Computed maximum zone-centre phonon frequency without LO shift and band gap for crystals of three elements

Using SIESTA 5.4.2 with WC, I obtained the maximum zone-centre phonon frequency without LO shift and band gap of 7 crystals of three elements, listed in the table below.

<table>
<tr><th>crystal</th><th>structure</th><th>max. phonon at Γ, no LO shift (cm⁻¹)</th><th>band gap (eV)</th></tr>
<tr><td>LiNbO3</td><td>R-3</td><td>769</td><td>3.8</td></tr>
<tr><td>B2SbAs</td><td>P-4m2</td><td>674</td><td>0.9</td></tr>
<tr><td>HfMoN2</td><td>P-6m2</td><td>614</td><td>0.0</td></tr>
<tr><td>BiVO4</td><td>P-4m2</td><td>557</td><td>0.0</td></tr>
<tr><td>LaCo3Si2</td><td>P6/mmm</td><td>424</td><td>0.0</td></tr>
<tr><td>MgCuS2</td><td>C2/m</td><td>323</td><td>0.0</td></tr>
<tr><td>GaInSb2</td><td>R3m</td><td>210</td><td>0.0</td></tr>
</table>

There is a general tendency for the band gap to be larger when the maximum zone-centre phonon frequency without LO shift is higher. In this set, the maximum zone-centre phonon frequency without LO shift is highest for LiNbO3 and lowest for GaInSb2.